For 6 films that contain zirconium, the surface energy and work function given below were calculated with PBEsol using GPAW.

| crystal | crystal structure | film | surface energy (J/m²) | work function (eV) |
|---|---|---|---|---|
| ZrSi(010) | NiAs type | 9.6 Å | 1.37 | 4.4 |
| ZrGe2(001) | Cmcm | 5.7 Å | 1.55 | 4.2 |
| ZrTiSi3Ge(100) | C2 | 6.5 Å | 1.82 | 4.1 |
| ZrRu(110) | CsCl type | 11.4 Å | 2.33 | 4.2 |
| Zr2HfAl3Ni3(010) | Amm2 | 17.7 Å | 2.34 | 3.8 |
| ZrNbN2(11-20) | P-6m2 | 4.6 Å | 2.68 | 3.7 |

In most pairs of crystals, the one whose work function is larger has the lower surface energy. ZrRu(110) has a larger work function than ZrTiSi3Ge(100) (4.2 eV against 4.1 eV), yet its surface energy is higher, at 2.33 J/m² against 1.82 J/m². Of all entries, the highest surface energy belongs to ZrNbN2(11-20) (2.68 J/m²) and the lowest surface energy to ZrSi(010) (1.37 J/m²).